This table gives calculated values of net spin moments per atom for 12 crystals that contain oxygen. The calculations were done with r2SCAN in VASP 6.6.1. A separate method, PBE+U, was used to relax the crystal structures before these calculations were run. The mean atomic mass is fixed by the formula alone, so it does not depend on the calculations.

```
crystal                net moment per atom (μB)  mean atomic mass (u)
MgAl8Co3O16 (P-4m2)                       0.107                    24
CsKMnO3 (Cmcm)                            0.000                    46
ZnCr2O4 (I4_1/amd)                        0.000                    33
VFe2As3O12 (Cmm2)                         0.110                    32
Sr2NiGe2O7 (P2_12_12)                     0.167                    41
Ni5Ag2Ge4O14 (P-1)                        0.080                    41
Rb2Li3MnO4 (Ibam)                         0.400                    31
TiMn3B2O8 (Pmc2_1)                        0.357                    26
Cd2CoBiO6 (Cmc2_1)                        0.403                    59
Mg3MnCr8O16 (Cm)                          0.179                    29
VCoAg2O4 (P2/c)                           0.500                    49
NaLa4VO8 (Cmmm)                           0.000                    54
```

The net spin moment per atom of Rb2Li3MnO4 is 0.400 μB, very close to the 0.403 μB of Cd2CoBiO6. Their mean atomic mass, on the other hand, is quite different, at 31 u and 59 u. For these crystals, the net spin moment per atom and the mean atomic mass do not appear to be related in any clear way. A calculation like this says nothing about whether all of these crystals can be made. Some exist only on paper.